The band gaps given here for 12 crystals that contain oxygen were obtained by calculation, using EV93 as implemented in VASP. Structural relaxation was done beforehand with r2SCAN, and the values here were calculated on those structures. Unlike the other columns, the mean atomic mass was not calculated but taken from the formula of each crystal.

| crystal | structure | band gap (eV) | mean atomic mass (u) |
|---|---|---|---|
| IrO2 | rutile | 0.00 | 74.7 |
| InP2BrO4 | P4/mmm | 0.00 | 40.1 |
| ReW3O12 | I4mm | 0.00 | 58.1 |
| Ta2NiO6 | P4_2/mnm | 1.47 | 57.4 |
| SiSn3O8 | Cmmm | 1.78 | 42.7 |
| CdO2 | Pa-3 | 1.90 | 48.1 |
| CeO2 | fluorite | 1.95 | 57.4 |
| InBi2BrO4 | P4/mmm | 1.98 | 84.6 |
| BaO | rock salt | 2.48 | 76.7 |
| LaCuO2 | P6_3/mmc | 2.68 | 58.6 |
| BaO2 | Pa-3 | 2.96 | 56.4 |
| Ba3SrNb2O9 | P-3m1 | 3.18 | 55.3 |

Knowing the mean atomic mass of a crystal in this set does not tell you much about its band gap. Although Ta2NiO6 and BaO2 are almost equal in mean atomic mass (57.4 u against 56.4 u), the band gap of Ta2NiO6 is 1.47 eV and that of BaO2 is 2.96 eV. These results do not tell whether every crystal listed can actually be made. Some are known only from calculations.